Mean nearest-neighbour distance and density for crystals that contain rhenium

The mean nearest-neighbour distance and density below were calculated for 7 crystals that contain rhenium with rSCAN, using VASP 6.6.1.

<table>
<tr><th>crystal</th><th>mean nearest-neighbour distance (Å)</th><th>density (g/cm³)</th></tr>
<tr><td>ReWMoS9 (P3m1)</td><td>2.1517</td><td>3.9</td></tr>
<tr><td>ReBiO4 (Cmcm)</td><td>1.9969</td><td>9.5</td></tr>
<tr><td>ScRe2SiC (Cmcm)</td><td>2.1704</td><td>10.2</td></tr>
<tr><td>V3Re (P4/mmm)</td><td>2.5953</td><td>10.5</td></tr>
<tr><td>YRe2SiC (Cmcm)</td><td>2.2009</td><td>10.7</td></tr>
<tr><td>LaRe2SiC (Cmcm)</td><td>2.2388</td><td>11.2</td></tr>
<tr><td>Cr3Re (P4/mmm)</td><td>2.5121</td><td>11.6</td></tr>
</table>

The largest mean nearest-neighbour distance belongs to V3Re (2.5953 Å), the smallest to ReBiO4 (1.9969 Å). The density is mostly higher where the mean nearest-neighbour distance is larger.

V3Re and LaRe2SiC break the pattern. The mean nearest-neighbour distance of V3Re is larger (2.5953 Å against 2.2388 Å), but its density is lower (10.5 g/cm³ against 11.2 g/cm³). ReWMoS9 and ScRe2SiC have nearly the same mean nearest-neighbour distance (2.1517 Å and 2.1704 Å) but clearly different densities (3.9 g/cm³ and 10.2 g/cm³).